## Outward shift of the neighbours and maximum shift of a host atom of potassium vacancies from calculation

For 11 potassium vacancies, the outward shift of the neighbours and maximum shift of a host atom given below were calculated with SevenNet-l3i5 using SevenNet.

```
crystal,crystal structure,defect,mean outward shift of neighbours (Å),max. shift of a host atom (Å)
K4CdP2,R-3m,"K vacancy (10-fold site), cell of 27 atoms",-0.13,0.41
KYSO,Pmm2,"K vacancy, cell of 31 atoms",0.11,0.36
K2O,antifluorite,"K vacancy, cell of 47 atoms",0.20,0.30
KH3F4,R-3c,"K vacancy, cell of 31 atoms",0.09,0.28
KAlF4,P4/mbm,"K vacancy, cell of 23 atoms",0.23,0.25
KFeSe2,C2/c,"K vacancy, cell of 31 atoms",0.06,0.20
KCrO2,C2/m,"K vacancy, cell of 31 atoms",0.05,0.17
KMgP,P4/nmm,"K vacancy, cell of 23 atoms",-0.05,0.15
KNaCl2,R-3m,"K vacancy, cell of 27 atoms",0.12,0.13
KNbO3,P4mm,"K vacancy, cell of 29 atoms",0.03,0.10
K3TaNb2O9,Amm2,"K vacancy (site 2 of 2), cell of 29 atoms",0.02,0.04
```

Among these crystals, the K vacancy in K3TaNb2O9 has the smallest maximum shift of a host atom, 0.04 Å, while that of the K vacancy in K4CdP2 is largest, 0.41 Å. No clear link between outward shift of the neighbours and maximum shift of a host atom can be seen in these values.